## Calculated gap between filled and empty levels and maximum atomic spin moment of point defects in crystals that contain oxygen

Here you'll find 10 point defects in crystals that contain oxygen. For each, the gap between filled and empty levels and maximum atomic spin moment were calculated with r2SCAN in VASP 6.6.1. The crystal structures were relaxed with PBEsol before these calculations.

| crystal | crystal structure | defect | gap between filled and empty levels (eV) | max. spin moment of an atom (μB) |
|---|---|---|---|---|
| KAlSiO4 | P6_3 | Al interstitial, cell of 43 atoms | 1.8 | 0.273 |
| Al2O3 | R-3c | P-doped, cell of 40 atoms | 1.5 | 0.362 |
| In2PO5 | P-1 | N-doped, cell of 32 atoms | 0.8 | 0.211 |
| MgCr2O4 | I4_1/amd | Cr-on-Mg antisite, cell of 28 atoms | 0.4 | 3.473 |
| ZnO | P4_2/mnm | P-doped, cell of 32 atoms | 0.2 | 0.282 |
| InGaZnO4 | R3m | In vacancy, cell of 27 atoms | 0.0 | 0.478 |
| MgO | rock salt | Mg vacancy, cell of 31 atoms | 0.0 | 0.172 |
| Mg2TiO4 | Imma | O vacancy (next to 3 Mg and 1 Ti), cell of 27 atoms | 0.0 | 0.331 |
| MgZnO2 | R-3m | Mg vacancy, +2.4% biaxial strain in the (0001) plane, cell of 27 atoms | 0.0 | 0.171 |
| Fe3PO7 | R3m | Cl-doped, cell of 33 atoms | 0.0 | 4.127 |

For the 4 crystals that contain magnesium, the mean gap between filled and empty levels comes to 0.1 eV. The remaining crystals average 0.7 eV. There is no clear connection between the maximum atomic spin moment and the gap between filled and empty levels for these crystals.